## Table of maximum atomic spin moment and maximum gap near the Fermi level for point defects in crystals that contain oxygen

Calculations with HSE06 in VASP supplied the maximum atomic spin moment and maximum gap near the Fermi level of the 13 point defects in crystals that contain oxygen shown in the table. A relaxation with r2SCAN preceded these calculations and supplied the crystal structures.

| crystal | crystal structure | defect | max. spin moment of an atom (μB) | max. gap near the Fermi level (eV) |
|---|---|---|---|---|
| Cd6SnO8 | Fm-3m | O interstitial, cell of 31 atoms | 0.0 | 1.3 |
| Cd2SiGeO6 | R3 | Ga-doped, cell of 40 atoms | 0.1 | 3.3 |
| LiTaO3 | R3c | Pb-doped, cell of 40 atoms | 0.2 | 3.5 |
| LiNbO3 | R3c | 7.14% Te | 0.3 | 2.7 |
| GeO2 | P4_2/mnm | B-doped, cell of 24 atoms | 0.3 | 2.9 |
| HfO2 | Pca2_1 | 6.25% Y | 0.3 | 5.6 |
| Li2O | Pnma | 12.5% P | 0.3 | 1.9 |
| YAlO3 | Pnma | 4.17% P | 0.3 | 3.4 |
| ZrO2 | P4_2/mnm | 12.5% F | 0.4 | 3.9 |
| SiO2 | rutile | 12.5% Na | 0.4 | 4.9 |
| CaO | rock salt | 3.7% Ge | 0.7 | 1.7 |
| Al2O3 | R-3c | Ni-doped, cell of 70 atoms | 1.0 | 3.5 |
| GeNi2O4 | spinel | Cl-doped, cell of 56 atoms | 1.7 | 1.3 |

The table shows no clear relation between the maximum gap near the Fermi level and the maximum atomic spin moment.